# Mean nearest-neighbour distance, maximum zone-centre phonon frequency without LO shift and minimum optical phonon frequency for a set of crystals of three elements

This table contains 10 crystals of three elements and their mean nearest-neighbour distance, maximum zone-centre phonon frequency without LO shift and minimum optical phonon frequency, each calculated with PET-OMat-S in UPET 0.3.1.

```
crystal   structure  mean nearest-neighbour distance (Å)  max. phonon at Γ, no LO shift (cm⁻¹)  min. optical phonon at Γ (cm⁻¹)
HfWC           P3m1                                2.187                                 634.2                           119.20
TiNbN2           C2                                2.139                                 602.6                          -135.74
IrBiO3         P4mm                                2.121                                 586.8                          -257.26
ZrHfN2       P4/mmm                                2.282                                 485.9                           169.45
Li2AuP     P6_3/mmc                                2.518                                 420.5                           -62.66
CoNi3Si2      P-3m1                                2.330                                 396.7                           137.96
VPt2Si       P2_1/m                                2.463                                 389.6                            66.14
MnFe2Ni9       Cmmm                                2.486                                 285.3                           106.11
FeNiPt2        P2/m                                2.657                                 240.2                            69.39
CoCuSn2      Pmn2_1                                2.605                                 216.7                            65.19
```

FeNiPt2 shows the largest mean nearest-neighbour distance, 2.657 Å, while IrBiO3 shows the smallest mean nearest-neighbour distance, 2.121 Å. As a rule, though with exceptions, the crystals with a larger mean nearest-neighbour distance have a lower maximum zone-centre phonon frequency without LO shift. The tendency does not hold for HfWC and IrBiO3. Although HfWC has the larger mean nearest-neighbour distance, 2.187 Å compared with 2.121 Å, its maximum zone-centre phonon frequency without LO shift of 634.2 cm⁻¹ is higher than the 586.8 cm⁻¹ of IrBiO3.

A negative frequency in the phonon table stands for an imaginary mode and shows that the structure cannot be regarded as stable in this form.